**Films that contain aluminium: minimum direct gap and ionisation energy**

Calculated values (RPBE, GPAW 26.7.0) of the minimum direct gap and ionisation energy are listed for 11 films that contain aluminium. All structures were first relaxed with PBEsol.

| crystal | crystal structure | film | minimum direct gap (eV) | ionisation energy (eV) |
|---|---|---|---|---|
| Al5Ga3In2N10(11-20) | – | 8 Å, In at the surface | 1.486 | 5.1 |
| Al5Ga3B2N10(11-20) | – | 8 Å, B at the surface | 2.273 | 5.2 |
| AlGa3As2P2(010) | Cm | 3.9 Å | 2.136 | 5.3 |
| AlGa3In2N6(10-10) | P31m | 14.8 Å | 1.344 | 5.3 |
| Al2O3(0001) | R-3c | 13.0 Å | 4.850 | 6.4 |
| AlInAsP(010) | Cc | 4.1 Å | 2.124 | 5.3 |
| AlInCu2O4(010) | C2/m | 6.1 Å | 0.478 | 4.4 |
| AlGa2Sb3(010) | Imm2 | 13.0 Å | 1.206 | 4.4 |
| AlGa3O6(100) | – | 12 Å, Al at the surface | 2.602 | 6.7 |
| ScAlN2(001) | I4_1/amd | 8.4 Å | 1.390 | 3.6 |
| Al3GaO6(100) | – | 12 Å, Ga at the surface | 3.957 | 7.0 |

In most cases, the crystal with the higher ionisation energy also has the larger minimum direct gap. This does not hold for AlGa3In2N6(10-10) and Al5Ga3In2N10(11-20). The ionisation energy of AlGa3In2N6(10-10), 5.3 eV, exceeds the 5.1 eV of Al5Ga3In2N10(11-20), but the minimum direct gap of AlGa3In2N6(10-10) is smaller: 1.344 eV against 1.486 eV.

Likewise, AlInAsP(010) has a higher ionisation energy than Al5Ga3B2N10(11-20) (5.3 eV compared with 5.2 eV), whereas its minimum direct gap is smaller (2.124 eV compared with 2.273 eV). The highest ionisation energy belongs to Al3GaO6(100), at 7.0 eV. The lowest belongs to ScAlN2(001), at 3.6 eV.